Calculated minimum direct gaps of 16 crystals that contain aluminium (WC, FLEUR MaX-R8.1). Structures were relaxed beforehand with PBEsol. The mean atomic mass requires no calculation, only the formula.

| crystal | minimum direct gap (eV) | mean atomic mass (u) |
|---|---|---|
| ScAl3O6 (R3) | 5.23 | 22.19 |
| Al2O3 (R3m) | 4.09 | 20.39 |
| ScAlIn2O6 (R3) | 2.94 | 39.76 |
| Lu2ScAlO6 (P4/mmm) | 2.58 | 51.79 |
| YAl2GaN4 (P-42m) | 2.51 | 33.58 |
| Al5As3P2 (R3m) | 2.04 | 42.16 |
| Sc2AlInN4 (Cm) | 1.54 | 35.97 |
| Sc3AlN4 (R-3m) | 1.43 | 27.23 |
| AlIn3P4 (P-43m) | 1.16 | 61.92 |
| AlInCdO4 (R3m) | 1.10 | 45.46 |
| AlGaBP3 (P3m1) | 1.07 | 33.41 |
| Al2BP3 (I-4m2) | 0.91 | 26.28 |
| AlGa2As3 (Imm2) | 0.76 | 65.20 |
| Ga3AlAs4 (Pmm2) | 0.70 | 66.98 |
| Al2SbAs (R3m) | 0.40 | 62.66 |
| AlCd2AuTe4 (I-42m) | 0.36 | 119.90 |

Of all entries, ScAl3O6 has the largest minimum direct gap and AlCd2AuTe4 the smallest minimum direct gap, at 5.23 eV and 0.36 eV. In most cases a crystal with a higher mean atomic mass has a smaller minimum direct gap. Compared with Al2BP3, Lu2ScAlO6 has the higher mean atomic mass (51.79 u against 26.28 u), yet its minimum direct gap of 2.58 eV is larger than the 0.91 eV of Al2BP3. ScAlIn2O6 and Sc3AlN4 also depart from the tendency: the mean atomic mass of ScAlIn2O6 is higher (39.76 u against 27.23 u), but its minimum direct gap is larger (2.94 eV against 1.43 eV). Mean minimum direct gap: 3.19 eV for the 5 crystals that contain oxygen, 1.17 eV for the rest.